Computed shear modulus, minimum optical phonon frequency and Debye temperature for crystals that contain magnesium

Using SIESTA 5.4.2 with vdW-DF-cx, the shear modulus, minimum optical phonon frequency and Debye temperature were computed for 8 crystals that contain magnesium. The table below summarises the results.

| crystal | structure | shear modulus (GPa) | min. optical phonon at Γ (cm⁻¹) | elastic Debye temperature (K) |
|---|---|---|---|---|
| Mg2Sn | antifluorite | 29.63 | 182 | 321.0 |
| LiMgPdSn | F-43m | 38.47 | 125 | 320.3 |
| Mg2Pb | antifluorite | 25.73 | 183 | 244.2 |
| Mg2Ge | antifluorite | 43.60 | 213 | 442.8 |
| MgHgS2 | R3m | 13.20 | 46 | 190.4 |
| LiMgAl | half-Heusler | 5.85 | 198 | 239.8 |
| SrMgGe | half-Heusler | 18.11 | 165 | 244.6 |
| LiMgPtSn | F-43m | 42.33 | 119 | 289.8 |

The table showed a tendency for the shear modulus to be higher in crystals where the Debye temperature was higher. This tendency did not hold for Mg2Sn and LiMgPtSn. Although Mg2Sn had the higher Debye temperature (321.0 K against 289.8 K), its shear modulus of 29.63 GPa was lower than the 42.33 GPa of LiMgPtSn. Along the series Mg2Ge 43.60 GPa, Mg2Sn 29.63 GPa, Mg2Pb 25.73 GPa, where one element was exchanged for its heavier neighbour in the group, the shear modulus fell throughout. A mean shear modulus of 36.81 GPa was found for the 3 crystals that contain tin, against 21.30 GPa for the rest. The shear modulus of Mg2Pb was 25.73 GPa and that of LiMgAl was 5.85 GPa, a clear difference, while their Debye temperature was nearly equal at 244.2 K and 239.8 K.